## Crystals that contain magnesium: band gaps

We calculated the band gaps of 11 crystals that contain magnesium with LDA, using CP2K. The values are collected below. The crystal structures were relaxed beforehand with PBE. Unlike the other columns, the mean atomic mass needs no calculation and follows from the formula.

| crystal | structure | mean atomic mass (u) | band gap (eV) |
|---|---|---|---|
| KMgF3 | cubic perovskite | 24.1 | 6.61 |
| Mg2TiSiO6 | R3 | 22.1 | 3.29 |
| MgAlInO4 | R3m | 32.9 | 2.28 |
| Mg4CdO5 | R-3m | 29.0 | 2.16 |
| MgTe | wurtzite | 76.0 | 2.06 |
| MgZn2O3 | Cm | 33.8 | 1.33 |
| MgZnSe2 | R3m | 61.9 | 1.26 |
| MgZn2CdO4 | Cm | 41.4 | 0.67 |
| Mg2Mn2N | P4/mmm | 34.5 | 0.00 |
| Mg2ZnCdO4 | P4/mmm | 36.3 | 0.00 |
| Mg3HgO4 | P2/m | 42.2 | 0.00 |

The mean atomic mass mostly runs against the band gap. A crystal whose band gap is larger usually has a lower mean atomic mass. Compare MgTe and Mg2Mn2N: the band gap of MgTe is larger (2.06 eV against 0.00 eV), while its mean atomic mass of 76.0 u is higher than the 34.5 u of Mg2Mn2N. The same happens for MgZnSe2 compared with Mg2ZnCdO4. With 1.26 eV against 0.00 eV, MgZnSe2 has the larger band gap of the two, while its mean atomic mass (61.9 u) is higher than that of Mg2ZnCdO4 (36.3 u).